## Crystals of two elements, with calculated elastic constant C12 and elastic constant C44

Listed below are 6 crystals of two elements together with their elastic constant C12 and elastic constant C44. The values come from PET-OMat-S calculations performed in UPET. The mean atomic mass given in the table is derived from the composition alone.

\begin{tabular}{lrrrr}
\hline
crystal & structure & mean atomic mass (u) & C12 (GPa) & C44 (GPa) \\
\hline
Ru4Mo3 & R-3m & 98.9 & 202.8 & 91 \\
TaCu & CsCl type & 122.2 & 183.2 & 72 \\
Cu7Rh & P-6m2 & 68.5 & 137.6 & 10 \\
In2Ni & I4/mcm & 96.1 & 61.4 & 21 \\
FePd3 & P4/mmm & 93.8 & 56.9 & 81 \\
LiMg & CsCl type & 15.6 & 19.9 & 27 \\
\hline
\end{tabular}

Of all entries, Ru4Mo3 shows the highest elastic constant C12 (202.8 GPa). At the other end stands LiMg, with 19.9 GPa. In general, the elastic constant C12 rises with the mean atomic mass, though not in every case. A case that does not fit is the comparison of TaCu (mean atomic mass 122.2 u, elastic constant C12 183.2 GPa) with Ru4Mo3 (mean atomic mass 98.9 u, elastic constant C12 202.8 GPa), where the higher mean atomic mass is accompanied by a lower elastic constant C12.